### Calculated density and volume per atom of crystals that contain cadmium

The following table holds calculated values of the density and volume per atom for 9 crystals that contain cadmium. The calculations were done with MACE-MPA-0 in MACE. No calculation was needed for the mean atomic mass, since it follows from the formula.

```
crystal       structure  mean atomic mass (u)  density (g/cm³)  volume per atom (Å³)
Cs4CdPb3Br12      Im-3m                   111            4.435                  41.6
In2CdSe4         spinel                    94            5.656                  27.6
Cd3Se2S              Cm                    88            5.048                  28.9
Cd2HgS3          P6_3mc                    87            5.429                  26.6
Cd3PbS4           Pm-3m                    84            6.254                  22.3
MnCdPI             P3m1                    81            5.540                  24.4
CdSiGe2S5            Cm                    50            3.757                  21.9
SrCdF4             R-3m                    46            4.977                  15.3
CdCu5O6              Cm                    44            5.926                  12.3
```

The volume per atom ranges from 12.3 Å³ for CdCu5O6 to 41.6 Å³ for Cs4CdPb3Br12. The volume per atom and the mean atomic mass broadly rise together: the crystals with a larger volume per atom mostly have a higher mean atomic mass. This does not hold for Cd3Se2S and In2CdSe4. The volume per atom of Cd3Se2S is larger (28.9 Å³ against 27.6 Å³), but its mean atomic mass is lower, at 88 u against 94 u. Although their volumes per atom are nearly the same, 22.3 Å³ for Cd3PbS4 and 21.9 Å³ for CdSiGe2S5, the two differ clearly in mean atomic mass: 84 u for Cd3PbS4, 50 u for CdSiGe2S5.